The lattice parameter a and density of crystals of space group P3m1 that contain sulfur

The table below holds 11 crystals of space group P3m1 that contain sulfur. Its columns give the lattice parameter a and density. The values come from calculations with SevenNet-0+D3(BJ) in SevenNet. Mean atomic mass needs no calculation of the crystal. The formula fixes it.

```
crystal     mean atomic mass (u)  a (Å)  density (g/cm³)
W4SeS7                        87   3.17              8.1
WMoSe2S2                      84   3.22              7.4
W2TeSe2S                     114   3.31              9.3
Hf5Se4S6                      93   3.64              7.0
Ga2SeS                        63   3.68              4.5
TiSn3Se4S4                    71   3.68              5.2
ScCuS2                        43   3.69              4.1
CdZnS2                        60   3.95              4.5
Zn3CdSe2S2                    66   3.96              4.9
NaYSO                         40   4.22              2.7
Cd2HgSeS2                     95   4.22              5.9
```

Consider the 3 crystals that contain tungsten. Their lattice parameter a averages 3.23 Å. For all other crystals, the average is 3.88 Å. Look at the lattice parameter a and the density side by side. Where the lattice parameter a is larger, the density is mostly lower. One exception is Cd2HgSeS2 against Ga2SeS. Cd2HgSeS2 has the larger lattice parameter a (4.22 Å against 3.68 Å). Yet its density is higher: 5.9 g/cm³ against 4.5 g/cm³. Calculations of this kind do not show whether all of these crystals can be made. Some of them exist only on paper.